## Crystals that contain silicon: calculated mean nearest-neighbour distance, density, shear modulus and bulk modulus

Calculated values only: mean nearest-neighbour distance, density, shear modulus and bulk modulus of 15 crystals that contain silicon, obtained with SevenNet at the SevenNet-0 level.

\begin{tabular}{lrrrrr}
\hline
crystal & structure & mean nearest-neighbour distance (Å) & density (g/cm³) & shear modulus (GPa) & bulk modulus (GPa) \\
\hline
SiGeSnPb & Pmm2 & 2.669 & 5.8 & 13 & 51.0 \\
WMoSi4 & Imma & 2.606 & 7.9 & 60 & 212.5 \\
HfV3Si4Ge4 & C222 & 2.570 & 7.0 & 45 & 149.3 \\
Ti3Ir3Si2Ge & P-6 & 2.521 & 10.4 & 41 & 198.7 \\
PdPtSiGe & Pmc2\_1 & 2.461 & 10.4 & 13 & 131.3 \\
PtIrSiGe & Pm & 2.456 & 12.8 & 28 & 140.3 \\
LuMnCoSi2 & I-4m2 & 2.441 & 7.8 & 53 & 145.6 \\
Ti2CoPtSi2 & P2\_1/m & 2.419 & 8.0 & 46 & 180.2 \\
Zn3Ni4Si3 & Pm & 2.356 & 6.6 & 37 & 136.6 \\
VSiC2 & P3m1 & 1.897 & 4.0 & 55 & 198.9 \\
MgSi2Ge2Sn3N8 & P1 & 1.893 & 5.4 & 45 & 92.8 \\
In2SiGeO7 & Cm & 1.772 & 5.2 & 48 & 134.0 \\
TiSi2GeN4O2 & P1 & 1.725 & 3.2 & 55 & 104.7 \\
Si5C7 & Cm & 1.719 & 3.2 & 99 & 174.9 \\
SiSn2CO8 & Cmmm & 1.679 & 4.8 & 36 & 89.5 \\
\hline
\end{tabular}

A larger mean nearest-neighbour distance tends to come with a higher density in this set. Compare SiGeSnPb with PtIrSiGe. The mean nearest-neighbour distance of SiGeSnPb is 2.669 Å, that of PtIrSiGe 2.456 Å, and yet the density of SiGeSnPb (5.8 g/cm³) is lower than that of PtIrSiGe (12.8 g/cm³). Likewise for HfV3Si4Ge4 against Ti2CoPtSi2: the mean nearest-neighbour distance of HfV3Si4Ge4 is larger, 2.570 Å against 2.419 Å, yet its density is lower, 7.0 g/cm³ against 8.0 g/cm³. Similar mean nearest-neighbour distance, different density: PtIrSiGe has 2.456 Å and 12.8 g/cm³, LuMnCoSi2 has 2.441 Å and 7.8 g/cm³.